Comparing mean nearest-neighbour distance and maximum atomic spin moment across films with (001) faces

This table gives calculated mean nearest-neighbour distance and maximum atomic spin moment for 17 films with (001) faces. All values come from PBEsol calculations that we run in VASP.

```
crystal         crystal structure                     film  mean nearest-neighbour distance (Å)  max. spin moment of an atom (μB)
NiCu(001)                    C2/m                    8.5 Å                               2.4251                              0.33
Ni2Au5Pd3(001)                  –  12 Å, Ni at the surface                               2.6745                              0.67
CeTe(001)                       –  12 Å, Te at the surface                               3.0868                              1.00
FeMoSi2(001)                 P2_1                    9.4 Å                               2.3542                              1.41
AlCoRu(001)                  Cmcm                    4.2 Å                               2.4239                              1.56
CoNi4(001)                   C2/m                   10.5 Å                               2.3947                              1.68
Co2PdIr(001)                    –   9 Å, Ir at the surface                               2.4530                              1.81
Co2Pd(001)                   Immm                   11.9 Å                               2.4684                              1.99
FeCo4(001)                   C2/m                   15.8 Å                               2.4002                              2.47
Fe3CoNi(001)                    –  13 Å, Co at the surface                               2.4044                              2.54
Fe3Ni2(001)                  Immm                   19.7 Å                               2.4132                              2.60
Cr5S4O6(001)                    –    7 Å, S at the surface                               1.8757                              2.62
Fe(001)                       bcc                   12.5 Å                               2.4034                              2.86
Mn3Fe2S5(001)                   –  12 Å, Fe at the surface                               2.3601                              3.69
MnWO4(001)                   P2/c                   10.0 Å                               1.8620                              4.36
Ba2EuS3(001)                    –   9 Å, Ba at the surface                               2.8382                              6.47
GdP(001)                        –   8 Å, Gd at the surface                               2.7914                              6.80
```

We find no clear connection between the maximum atomic spin moment and the mean nearest-neighbour distance of these crystals. With a maximum atomic spin moment of 2.60 μB for Fe3Ni2(001) and 2.62 μB for Cr5S4O6(001), the two crystals are almost equal in this respect, yet the mean nearest-neighbour distance is 2.4132 Å for Fe3Ni2(001) and 1.8757 Å for Cr5S4O6(001). For the maximum atomic spin moment, we find a mean of 4.26 μB among the 3 crystals that contain sulfur and a mean of 2.29 μB among the others.